## Point defects in crystals that contain aluminium and their change in volume per atom and density of states near the Fermi level

We look at the change in volume per atom and density of states near the Fermi level of 8 point defects in crystals that contain aluminium. The numbers are calculated, not measured. The method is PBE, and the program is VASP 6.6.1.

```
crystal     crystal structure                      defect  change in volume (%)  DOS within 0.4 eV of the Fermi level (states/eV per atom)
Ta3Al5                 P4/mmm  Si-doped, cell of 32 atoms                 -0.53                                                      0.459
TiNb3Al2C2               P3m1   N-doped, cell of 32 atoms                 -0.45                                                      0.383
ZrAlNi                  P-62m                    11.1% Ga                 -0.14                                                      0.583
Hf3Al4C6                 R-3m                      25% Sn                  4.73                                                      0.083
Al3Ir                P6_3/mmc                    16.7% Zn                  0.12                                                      0.166
AlFe3                   Fm-3m  Mn-doped, cell of 32 atoms                 -0.08                                                      1.022
Ti3AlC2              P6_3/mmc  Si-doped, cell of 48 atoms                  2.25                                                      0.350
Al5GaAs2N4               P3m1   O-doped, cell of 48 atoms                  0.58                                                      0.148
```

The largest change in volume per atom in the table is that of Hf3Al4C6 with 25% Sn. The smallest is that of Si-doped Ta3Al5. The density of states near the Fermi level and the change in volume per atom tend to move in opposite directions. A higher density of states near the Fermi level mostly comes with a smaller change in volume per atom. Compare Mn-doped AlFe3 with Si-doped Ta3Al5. The density of states near the Fermi level of Mn-doped AlFe3 is higher, 1.022 states/eV per atom against 0.459 states/eV per atom. But the change in volume per atom of Mn-doped AlFe3 is larger, -0.08 % against -0.53 %. Among the crystals that contain carbon, 3 in all, the mean change in volume per atom is 2.18 %. Among the remaining ones it is -0.01 %.